Calculated with PBEsol in the unnamed plane-wave code, the gap between filled and empty levels, defect formation energy and maximum shift of a host atom of 10 point defects in crystals that contain lanthanum are collected in the table below.

| crystal | crystal structure | defect | gap between filled and empty levels (eV) | defect formation energy (eV) | max. shift of a host atom (Å) |
|---|---|---|---|---|---|
| NaLaZr2O6 | Imm2 | La vacancy, cell of 39 atoms | 0.00 | 11.9 | 0.53 |
| LiLa2FeO6 | R-3 | Li interstitial, cell of 41 atoms | 0.00 | -0.3 | 0.46 |
| LaNiBi | half-Heusler | Ni interstitial, cell of 25 atoms | 0.00 | 1.4 | 0.07 |
| La2LuYO6 | Pm | La vacancy (site 1 of 2), cell of 29 atoms | 0.03 | 12.0 | 0.76 |
| La2O3 | P-3m1 | O vacancy (6-fold site), cell of 29 atoms | 0.37 | 6.3 | 0.07 |
| LaLuY2O6 | Pm | O vacancy (next to 2 La and 2 Y), cell of 29 atoms | 0.65 | 6.6 | 0.07 |
| LaOF | R-3m | F vacancy, cell of 23 atoms | 0.65 | 6.3 | 0.03 |
| LaGaO3 | Imma | Ga-on-La antisite, cell of 30 atoms | 2.52 | 6.1 | 0.58 |
| LaCl3 | P6_3/m | O interstitial, cell of 25 atoms | 3.29 | 0.6 | 0.85 |
| LaY3O6 | P3m1 | La-on-Y antisite (site 3 of 3), cell of 30 atoms | 4.04 | 0.4 | 0.10 |

At 0.85 Å, the maximum shift of a host atom of the O interstitial in LaCl3 is the largest in the set. That of the F vacancy in LaOF, 0.03 Å, is the smallest. Across this set, the maximum shift of a host atom does not follow the gap between filled and empty levels in any clear way.

The defects are neutral, and their energies are for atoms exchanged with the pure elements.